# Films that contain arsenic: band gap, electron affinity and ionisation energy

Listed below are 12 films that contain arsenic, each with its band gap, electron affinity and ionisation energy, all calculated with LDA as implemented in VASP. Relaxation of the crystal structures was carried out in advance with r2SCAN.

| crystal | crystal structure | film | band gap (eV) | electron affinity (eV) | ionisation energy (eV) |
|---|---|---|---|---|---|
| Ga2SbAs(11-20) | P3m1 | 8.3 Å | 1.005 | 4.1 | 5.142 |
| ZnSnAsP(010) | Cc | 8.1 Å | 0.554 | 4.7 | 5.222 |
| Al4SbAsP2(11-20) | R3m | 4.1 Å | 1.917 | 3.9 | 5.842 |
| AlGaSbAs(11-20) | P3m1 | 8.4 Å | 1.022 | 4.2 | 5.244 |
| Al4GaAsP4(11-20) | R3m | 7.8 Å | 1.257 | 4.5 | 5.757 |
| MgBe2As2(11-20) | P-3m1 | 7.5 Å | 1.010 | 4.0 | 5.039 |
| In3AsP2(010) | Imm2 | 12.6 Å | 0.686 | 4.5 | 5.215 |
| AlInAs2(100) | Pmn2_1 | 8.3 Å | 1.202 | 4.2 | 5.390 |
| SrCuAs(11-20) | P6_3/mmc | 8.4 Å | 0.465 | 3.2 | 3.663 |
| Al2Ga3Sb4As(100) | Imm2 | 8.6 Å | 0.441 | 4.4 | 4.889 |
| AlGa4As5(11-20) | R3m | 8.1 Å | 0.963 | 4.3 | 5.242 |
| Al4As3P(010) | Cm | 6.0 Å | 1.078 | 4.7 | 5.732 |

Within this set, the highest ionisation energy belongs to Al4SbAsP2(11-20) (5.842 eV), while the lowest ionisation energy is found for SrCuAs(11-20) (3.663 eV). In general, the band gap increases with the ionisation energy, although the correspondence is not strict. One departure concerns ZnSnAsP(010) and MgBe2As2(11-20). With an ionisation energy of 5.222 eV, ZnSnAsP(010) exceeds MgBe2As2(11-20) (5.039 eV), while its band gap, at 0.554 eV, is smaller than that of MgBe2As2(11-20), at 1.010 eV. Al4SbAsP2(11-20) and Al4GaAsP4(11-20) have nearly the same ionisation energy, 5.842 eV and 5.757 eV, yet clearly different values of band gap, 1.917 eV and 1.257 eV.